### Reading a table of films that contain silicon: density of states near the Fermi level and work function

Consider the following 12 films that contain silicon. Their density of states near the Fermi level and work function were calculated using the unnamed plane-wave code at the r2SCAN+SOC level, and the results are given in the table. The crystal structures had been relaxed beforehand with r2SCAN.

| crystal | crystal structure | film | DOS within 0.2 eV of the Fermi level (states/eV per atom) | work function (eV) |
|---|---|---|---|---|
| BaSi(100) | Cmcm | 12.3 Å | 0.56 | 3.063 |
| W2MoSi6(100) | C2/m | 3.9 Å | 0.78 | 4.772 |
| BaPt4Si4(100) | I4/m | 8.4 Å | 0.34 | 4.194 |
| IrRuSi2(110) | P4/mmm | 19.0 Å | 0.40 | 4.840 |
| ThRh2Si2(100) | I4/mmm | 4.1 Å | 0.85 | 4.425 |
| ThRhSi3(100) | I4mm | 6.4 Å | 0.49 | 3.863 |
| ThCu2Si2(100) | P4/nmm | 8.2 Å | 0.44 | 4.097 |
| WSiGe(100) | I4mm | 8.1 Å | 0.52 | 4.970 |
| ThSi2(110) | I4_1/amd | 5.8 Å | 0.53 | 3.667 |
| TaW2Si6(100) | C2/m | 15.8 Å | 0.38 | 4.394 |
| LaAlSi2(11-20) | P-3m1 | 10.4 Å | 0.32 | 3.573 |
| W2MoSi4Ge2(100) | Fmm2 | 6.9 Å | 0.64 | 4.334 |

Knowing the work function of a crystal in this table tells us little about its density of states near the Fermi level. At one end of the range of densities of states near the Fermi level stands ThRh2Si2(100), with 0.85 states/eV per atom. At the other end is LaAlSi2(11-20), with 0.32 states/eV per atom. Compare ThRh2Si2(100) and TaW2Si6(100). Their work functions are nearly equal (4.425 eV and 4.394 eV), whereas the density of states near the Fermi level is 0.85 states/eV per atom for the one and 0.38 states/eV per atom for the other.